Using Quantum ESPRESSO, we computed the minimum direct gaps of 8 crystals that contain tellurium at the PW91 level. The results are listed in the table. Prior to these calculations, the crystal structures were relaxed with PBEsol. The mean atomic mass is determined by the composition and is therefore not an outcome of the calculations.

| crystal | structure | minimum direct gap (eV) | mean atomic mass (u) |
|---|---|---|---|
| RbHfAgTe3 | P2_1/m | 0.234 | 126 |
| Mg2HgTe2Se | P3m1 | 0.437 | 97 |
| NaSbTe2 | R-3m | 1.096 | 100 |
| Cd4HgTe3Se2 | Imm2 | 0.151 | 119 |
| Zn5TeSe3S | Imm2 | 1.098 | 72 |
| ScBiTeO2 | I4mm | 1.665 | 83 |
| LiSbTe2 | R-3m | 0.781 | 96 |
| Zn3Cd2Te5 | R3m | 0.814 | 106 |

A higher mean atomic mass is, for most of the crystals, accompanied by a smaller minimum direct gap. Comparing NaSbTe2 and LiSbTe2 shows a deviation from this behaviour, since NaSbTe2 combines a higher mean atomic mass (100 u against 96 u) with a minimum direct gap that is larger (1.096 eV against 0.781 eV).